Results table: volume per atom and minimum direct gap of crystals that contain aluminium

Below are 9 crystals that contain aluminium with their volume per atom and minimum direct gap, as calculated using VASP 6.6.1 with LAK.

| crystal | volume per atom (Å³) | minimum direct gap (eV) |
|---|---|---|
| AlBiO3 (R3c) | 11.370 | 3.7 |
| Sc2AlBiO6 (R3) | 11.860 | 3.3 |
| InAlN2 (P3m1) | 13.249 | 1.6 |
| AlGaO3 (R3c) | 9.206 | 5.0 |
| ScAlN2 (R3m) | 12.701 | 3.7 |
| YScAlN3 (P3m1) | 11.633 | 2.2 |
| Al2Ru (Fddd) | 14.002 | 1.4 |
| AlIn3As2P2 (Pmm2) | 26.573 | 1.2 |
| LuYAl2O6 (P4/mmm) | 10.041 | 4.3 |

Crystals with a larger volume per atom mostly have a smaller minimum direct gap, though not in every case. One exception: ScAlN2 has the larger volume per atom (12.701 Å³ against 11.633 Å³ for YScAlN3), yet its minimum direct gap (3.7 eV) is larger than that of YScAlN3 (2.2 eV). At the top of the volume per atom range sits AlIn3As2P2 with 26.573 Å³. At the bottom is AlGaO3 with 9.206 Å³. Averaged over the 4 crystals that contain oxygen, the volume per atom is 10.619 Å³, against 15.632 Å³ for the rest.